The table below lists the electron affinity, minimum direct gap and ionisation energy of 10 films with (100) faces that contain oxygen, all calculated with PBE+D3(BJ) in CP2K. The crystal structures used here had been relaxed beforehand with PBEsol.

| crystal | crystal structure | film | electron affinity (eV) | minimum direct gap (eV) | ionisation energy (eV) |
|---|---|---|---|---|---|
| GeO2(100) | rutile | 8.9 Å | 6.16 | 2.2 | 8.4 |
| SnSiO4(100) | I-4 | 10.5 Å | 5.52 | 2.6 | 8.1 |
| Al2O3(100) | C2/m | 11.5 Å | 2.62 | 4.6 | 7.1 |
| SiGeO4(100) | Pmn2_1 | 8.3 Å | 5.80 | 1.1 | 6.9 |
| AlInO3(100) | C2/m | 18.9 Å | 4.16 | 2.6 | 6.7 |
| MgZn5O6(100) | C2 | 9.7 Å | 4.61 | 1.5 | 6.1 |
| Mg2Sn3O8(100) | C2/m | 4.9 Å | 3.32 | 2.7 | 6.0 |
| KLaC2O6(100) | Pmn2_1 | 7.7 Å | 2.37 | 3.3 | 5.7 |
| Bi2SeO2(100) | I4/mmm | 3.9 Å | 3.39 | 1.6 | 4.9 |
| K2HgO2(100) | I4/mmm | 7.8 Å | 1.50 | 1.3 | 2.8 |

Of all the crystals in the table, GeO2(100) shows the largest electron affinity (6.16 eV) and K2HgO2(100) the smallest (1.50 eV). The ionisation energy and the electron affinity tend to rise together: where the ionisation energy is higher, the electron affinity is mostly larger too. Al2O3(100) and MgZn5O6(100) go against this: Al2O3(100) has the higher ionisation energy of the two (7.1 eV against 6.1 eV), yet its electron affinity is smaller (2.62 eV against 4.61 eV).